We ran PBEsol calculations in VASP on 16 films that contain gallium, and what you see in the table are the resulting electron affinity, mean nearest-neighbour distance, band gap and surface energy.

\begin{tabular}{lrrrrrr}
\hline
crystal & crystal structure & film & electron affinity (eV) & mean nearest-neighbour distance (Å) & band gap (eV) & surface energy (J/m²) \\
\hline
Ga5As3P2(010) & Cm & 5.9 Å & 4.96 & 2.3827 & 0.19 & 0.80 \\
Ga3In2As4P(11-20) & R3m & 6.1 Å & 4.74 & 2.4494 & 0.31 & 0.66 \\
Al2GaP2N(100) & Imm2 & 7.2 Å & 4.58 & 2.1140 & 0.65 & 0.95 \\
GaAs(110) & zinc blende & 10.0 Å & 4.25 & 2.4374 & 0.67 & 0.70 \\
GaBP2(11-20) & R3m & 7.1 Å & 4.65 & 2.0325 & 0.74 & 0.76 \\
Al4GaP5(100) & I-4 & 13.0 Å & 4.77 & 2.3258 & 0.79 & 1.55 \\
Ga5Sb4As(100) & I-4 & 9.5 Å & 4.12 & 2.6109 & 0.82 & 0.72 \\
Ga3In2As5(11-20) & R3m & 8.2 Å & 3.97 & 2.4916 & 0.99 & 0.56 \\
AlGa4Sb5(100) & Imm2 & 4.3 Å & 3.89 & 2.6075 & 1.00 & 0.49 \\
Ga3In2As3P2(010) & Imm2 & 4.1 Å & 3.85 & 2.3989 & 1.13 & 0.56 \\
AlGa2In2As5(100) & Imm2 & 4.1 Å & 3.84 & 2.4493 & 1.29 & 0.53 \\
GaAlN2(010) & Cm & 4.7 Å & 3.88 & 1.8425 & 1.65 & 2.24 \\
Al3GaS6(010) & Cm & 5.4 Å & 4.18 & 2.2284 & 1.73 & 0.43 \\
AlGa2N3(010) & Imm2 & 9.5 Å & 3.86 & 1.8817 & 2.08 & 1.95 \\
ScGa2InO6(10-10) & P-3m1 & 5.7 Å & 4.60 & 1.9434 & 2.12 & 0.88 \\
Al3GaO6(11-20) & R-3 & 4.8 Å & 4.04 & 1.7620 & 2.88 & 1.38 \\
\hline
\end{tabular}

If you sort by mean nearest-neighbour distance, the surface energy mostly goes down, so a larger mean nearest-neighbour distance tends to come with a lower surface energy. Not every crystal fits, though. Ga5Sb4As(100) has a mean nearest-neighbour distance of 2.6109 Å against 2.2284 Å for Al3GaS6(010), but its surface energy, at 0.72 J/m², is higher than the 0.43 J/m² of Al3GaS6(010).